### Table of density of states near the Fermi level and Fermi velocity for crystals of space group F-43m

For 11 crystals of space group F-43m, the table shows the density of states near the Fermi level and Fermi velocity. These were obtained from r2SCAN calculations in VASP. The geometry of each crystal was relaxed beforehand, using PBEsol.

| crystal | DOS within 0.2 eV of the Fermi level (states/eV per atom) | mean Fermi velocity (×10⁵ m/s) |
|---|---|---|
| ZrHfAlFe | 1.30 | 1.940 |
| ZrHfAlNi | 1.63 | 2.105 |
| NiCuIrRu | 1.10 | 2.108 |
| ScHfGaAu | 1.16 | 2.334 |
| ZrHfAlPd | 1.52 | 2.350 |
| MnNiRhSn | 0.69 | 4.304 |
| CaLiZn2 | 0.55 | 4.813 |
| MgTaZnRe | 0.45 | 6.015 |
| AlNiCu2 | 0.38 | 8.601 |
| Li2InAg | 0.30 | 10.901 |
| AlCu2Ag | 0.25 | 12.974 |

In most cases, a higher Fermi velocity goes with a lower density of states near the Fermi level. ZrHfAlPd does not fit the pattern when set beside NiCuIrRu. Its Fermi velocity is higher (2.350 ×10⁵ m/s against 2.108 ×10⁵ m/s). Its density of states near the Fermi level is higher (1.52 states/eV per atom against 1.10 states/eV per atom). If only the 3 crystals that contain zirconium are counted, the mean density of states near the Fermi level is 1.48 states/eV per atom. The other crystals give a mean of 0.61 states/eV per atom.

These results say nothing about whether each crystal can be made. Some have so far only been described on paper.